The values in the following table are the net spin moments per atom of 13 crystals that contain iron. I obtained them from BLYP calculations carried out in SIESTA. Before these calculations I relaxed the crystal structures with a different method, PBE. Mean atomic masses are taken from the formula of each crystal. They are not calculated results.

```
crystal,structure,net moment per atom (μB),mean atomic mass (u)
Cr4FeCuS8,F-43m,0.504,41.7
CrFeC2,P-6m2,0.561,33.0
FeB,Pnma,0.612,33.3
FeWO4,P2/c,0.667,50.6
CrFeCN,P-6m2,0.727,33.5
FeAg3,Fm-3m,0.745,94.9
MnFePt6,P4/mmm,1.101,160.2
FeNi3,Cu3Au type,1.196,58.0
MnFeNi6,P4/mmm,1.252,57.9
Fe5NiGeSn,Amm2,1.483,66.2
FeCo2Ni,I4/mmm,1.617,58.1
Fe3Ge,Cu3Au type,1.625,60.0
Fe4Pd,R-3m,2.236,66.0
```

Of the crystals listed, Fe4Pd has the largest net spin moment per atom, 2.236 μB, and Cr4FeCuS8 the smallest, 0.504 μB. I see a general tendency for the mean atomic mass to be higher in crystals whose net spin moment per atom is larger. FeCo2Ni has a larger net spin moment per atom than FeAg3 (1.617 μB against 0.745 μB), yet its mean atomic mass is lower: 58.1 u against 94.9 u.